Calculated bulk modulus, shear modulus and elastic constant C44 of crystals of space group I4/mmm

The table below lists the bulk modulus, shear modulus and elastic constant C44 of 8 crystals of space group I4/mmm, all calculated with PBE in VASP 6.6.1.

| crystal | bulk modulus (GPa) | shear modulus (GPa) | C44 (GPa) |
|---|---|---|---|
| CsK3I2Br2 | 10.71 | 5 | 3.6 |
| Cd3Br4F2 | 26.49 | 9 | 3.5 |
| BaAg2Se2 | 47.70 | 18 | 12.5 |
| Al3Mo2 | 144.62 | 60 | 93.3 |
| Al2CoNi | 162.17 | 70 | 126.6 |
| YSc2N3 | 177.41 | 136 | 142.2 |
| Sc2AlN3 | 205.67 | 156 | 177.6 |
| WSi2 | 218.79 | 189 | 199.3 |

On the whole, the bulk modulus is higher where the elastic constant C44 is higher. An exception is found in CsK3I2Br2 and Cd3Br4F2, where the crystal with the higher elastic constant C44, CsK3I2Br2 (3.6 GPa against 3.5 GPa), has the lower bulk modulus, 10.71 GPa against 26.49 GPa.